### Crystals of three elements: maximum zone-centre phonon frequency without LO shift, density and mean nearest-neighbour distance

For 11 crystals of three elements, the maximum zone-centre phonon frequency without LO shift, density and mean nearest-neighbour distance were calculated with SevenNet-0 in SevenNet, and the results are collected below.

| crystal | structure | max. phonon at Γ, no LO shift (cm⁻¹) | density (g/cm³) | mean nearest-neighbour distance (Å) |
|---|---|---|---|---|
| Ni2Pt12Ru | I4/m | 165 | 18.9 | 2.711 |
| Nb4WMo5 | P4/mmm | 218 | 10.2 | 2.789 |
| ScAgO2 | R-3m | 626 | 5.4 | 2.110 |
| In2CO | P3m1 | 568 | 6.3 | 2.198 |
| ZrMnO3 | R3c | 681 | 5.1 | 2.087 |
| NbAl4C4 | P-3m1 | 821 | 4.0 | 2.028 |
| Ta2Ru9W | P4/mmm | 208 | 13.5 | 2.712 |
| ZrVGe4 | F222 | 232 | 7.2 | 2.698 |
| ZrSi3Ge4 | P3m1 | 373 | 4.2 | 2.438 |
| GaIn6Sb7 | R3m | 162 | 5.4 | 2.834 |
| PbZrO3 | cubic perovskite | 514 | 7.7 | 2.279 |

On the whole, the maximum zone-centre phonon frequency without LO shift is lower where the mean nearest-neighbour distance is larger, although the rule is not strict. One exception is Nb4WMo5, which has a larger mean nearest-neighbour distance than Ni2Pt12Ru (2.789 Å against 2.711 Å) but a higher maximum zone-centre phonon frequency without LO shift (218 cm⁻¹ against 165 cm⁻¹).